Calculated density of states near the Fermi level, change in volume per atom and distance to the site's neighbours of point defects in crystals that contain carbon

For each of 15 point defects in crystals that contain carbon, the table shows the density of states near the Fermi level, change in volume per atom and distance to the site's neighbours. These are calculated values (PBEsol, the unnamed code).

| crystal | crystal structure | defect | DOS within 0.4 eV of the Fermi level (states/eV per atom) | change in volume (%) | mean distance to neighbours (Å) |
|---|---|---|---|---|---|
| NbVC2 | P-6m2 | N-doped, cell of 36 atoms | 0.79 | -0.426 | 2.169 |
| Si3C | Imm2 | B-doped, cell of 32 atoms | 0.15 | -2.756 | 1.779 |
| TaC | rock salt | 6.25% Al | 0.32 | -0.712 | 2.168 |
| Ta2GaC | P6_3/mmc | V-doped, cell of 32 atoms | 0.37 | -0.904 | 2.065 |
| Zr8C3N5 | Cm | Si-doped, cell of 48 atoms | 0.28 | 1.981 | 2.463 |
| TiC | rock salt | S-doped, cell of 54 atoms | 0.19 | 1.700 | 2.294 |
| NbMnC | Pnc2 | B-doped, cell of 24 atoms | 0.72 | 0.427 | 2.125 |
| Ti3C2F | P-4m2 | P-doped, cell of 24 atoms | 0.68 | 2.941 | 2.376 |
| WSi4C5 | R3m | V-doped, cell of 40 atoms | 0.23 | -0.502 | 1.956 |
| NbSiC2 | P3m1 | As-doped, cell of 36 atoms | 0.38 | 2.659 | 2.457 |
| ZrHfCO | R3m | N-doped, cell of 28 atoms | 0.28 | -0.135 | 2.305 |
| Mo2C | P-31m | Si-doped, cell of 27 atoms | 0.59 | 3.207 | 2.445 |
| TiNbCN | R3m | 7.69% Cl | 0.36 | 2.064 | 2.451 |
| Ni3C | R-3c | Au-doped, cell of 32 atoms | 0.57 | 2.552 | 2.097 |
| Nb4CN2 | I-4m2 | P-doped, cell of 35 atoms | 0.47 | 2.608 | 2.365 |

There is a clear tendency here. Where the change in volume per atom is larger, the distance to the site's neighbours is usually larger too. Au-doped Ni3C and N-doped ZrHfCO run the other way. The change in volume per atom of Au-doped Ni3C, at 2.552 %, is larger than the -0.135 % of N-doped ZrHfCO, yet the distance to the site's neighbours of Au-doped Ni3C is smaller, at 2.097 Å against 2.305 Å. The distance to the site's neighbours is largest for Si-doped Zr8C3N5 (2.463 Å) and smallest for B-doped Si3C (1.779 Å).